**Density, mean nearest-neighbour distance and formation energy of crystals that contain gallium**

Calculations with PBE in VASP gave the density, mean nearest-neighbour distance and formation energy of 9 crystals that contain gallium, which are listed in the table.

```
crystal              density (g/cm³)  mean nearest-neighbour distance (Å)  formation energy (eV/atom)
Al6GaAs7 (R3m)                 3.804                                2.482                     -0.4671
Al2Ga (I4/mmm)                 4.019                                2.857                      0.0229
GaBSbP (I2_12_12_1)            5.007                                2.204                      0.0661
AlGaIn3Sb5 (Cm)                5.147                                2.767                     -0.1285
Ga4In4Sb3As5 (P3m1)            5.273                                2.620                     -0.1865
YGaN2 (I4_1/amd)               6.104                                2.059                     -0.7812
La3AlGa2O9 (P-3m1)             6.891                                2.086                     -2.8490
GaMoSi (P3_212)                7.381                                2.592                     -0.2759
GaPb6Bi (R-3m)                10.272                                3.384                      0.0655
```

The density ranged from 3.804 g/cm³ for Al6GaAs7 to 10.272 g/cm³ for GaPb6Bi. The table showed no evident trend linking the formation energy to the density. The 4 crystals that contain aluminium had a mean density of 4.965 g/cm³, the others one of 6.807 g/cm³.